**Table of lattice parameter a, maximum zone-centre phonon frequency without LO shift and transverse speed of sound for crystals with the Heusler structure that contain copper**

For 7 crystals with the Heusler structure that contain copper, we report the lattice parameter a, maximum zone-centre phonon frequency without LO shift and transverse speed of sound as obtained from calculations with PET-OMat-S, run in UPET 0.3.1.

| crystal | a (Å) | max. phonon at Γ, no LO shift (cm⁻¹) | transverse speed of sound (km/s) |
|---|---|---|---|
| AlCuRu2 | 5.9687 | 316.1 | 2.9 |
| Ti2CuMo | 6.2271 | 236.4 | 2.8 |
| Al2CoCu | 5.8320 | 312.2 | 3.2 |
| CdCu2Pb | 6.6833 | 109.7 | 0.7 |
| In2CoCu | 6.3606 | 159.7 | 1.7 |
| Al2CuRh | 5.9930 | 296.5 | 2.7 |
| Al2NiCu | 5.8507 | 302.6 | 3.1 |

- As a rule, though not without exceptions, the crystals whose lattice parameter a is larger are those whose maximum zone-centre phonon frequency without LO shift is lower.
- One departure from this trend is AlCuRu2: its lattice parameter a of 5.9687 Å is larger than that of Al2CoCu (5.8320 Å), yet its maximum zone-centre phonon frequency without LO shift, 316.1 cm⁻¹, is higher than the 312.2 cm⁻¹ of Al2CoCu.
- The maximum zone-centre phonon frequency without LO shift ranges from 109.7 cm⁻¹ for CdCu2Pb up to 316.1 cm⁻¹ for AlCuRu2.